Computed Debye temperature and mean nearest-neighbour distance: crystals of space group C2/m

Below are Debye temperature and mean nearest-neighbour distance of 18 crystals of space group C2/m, all computed with SevenNet-0 using SevenNet.

```
crystal	elastic Debye temperature (K)	mean nearest-neighbour distance (Å)
Sn6Te5Se	191.0	3.1127
Ti2CuMo9	255.7	2.6894
In2Co3Bi2	213.6	2.6336
MnBiS2Cl	206.2	2.5899
Co2CuRu	277.7	2.5194
Ba2SiN2Cl2	191.3	2.3987
Co2NiRuSi8	238.9	2.3159
In3Ag5O4	142.4	2.3146
YSc2InN4	555.6	2.2849
Zr2Hf2NbN5	456.8	2.2206
Sc7AlN8	742.3	2.2026
YSc2AlInN5	597.3	2.1889
HfRuPb2O6	346.2	2.1378
Sr4IrRuO8	344.8	2.1361
SnPb2O6	286.6	2.1241
Ti6AlN7	833.2	2.0792
Si2GePbO8	607.1	1.8487
Al2Ga2SiO8	694.6	1.8301
```

The mean nearest-neighbour distance spans from 1.8301 Å for Al2Ga2SiO8 to 3.1127 Å for Sn6Te5Se. Crystals whose Debye temperature is higher tend to have a smaller mean nearest-neighbour distance. This does not hold for Ti2CuMo9 and In3Ag5O4. Although Ti2CuMo9 has the higher Debye temperature (255.7 K against 142.4 K), its mean nearest-neighbour distance of 2.6894 Å is larger than the 2.3146 Å of In3Ag5O4. Sn6Te5Se and Ba2SiN2Cl2 have nearly the same Debye temperature (191.0 K, 191.3 K) but clearly different mean nearest-neighbour distances (3.1127 Å, 2.3987 Å).